Calculated with PET-OMAD-S in UPET 0.3.1: maximum zone-centre phonon frequency without LO shift and minimum optical phonon frequency for 10 crystals of space group Fm-3m.

| crystal | max. phonon at Γ, no LO shift (cm⁻¹) | min. optical phonon at Γ (cm⁻¹) |
|---|---|---|
| LiW2O6 | 994.37 | −167.3 |
| K2TaPO6 | 873.28 | 200.2 |
| K2TaSbO6 | 854.72 | 138.4 |
| K2TaAsO6 | 839.18 | 179.4 |
| ScTaGe2S6 | 499.47 | −200.2 |
| Mg2ScTaS6 | 490.43 | −210.6 |
| Sr6BiPN2 | 428.92 | −48.8 |
| ScPb2SbS6 | 420.82 | −169.4 |
| Na6CdI8 | 169.49 | 36.0 |
| Cs2HfI6 | 150.53 | 14.9 |

The maximum zone-centre phonon frequency without LO shift of LiW2O6, 994.37 cm⁻¹, is the highest in the table. That of Cs2HfI6, 150.53 cm⁻¹, is the lowest. Here minimum optical phonon frequency says little about maximum zone-centre phonon frequency without LO shift.

Phonon frequencies below zero denote imaginary modes and show that this form of the structure is unstable.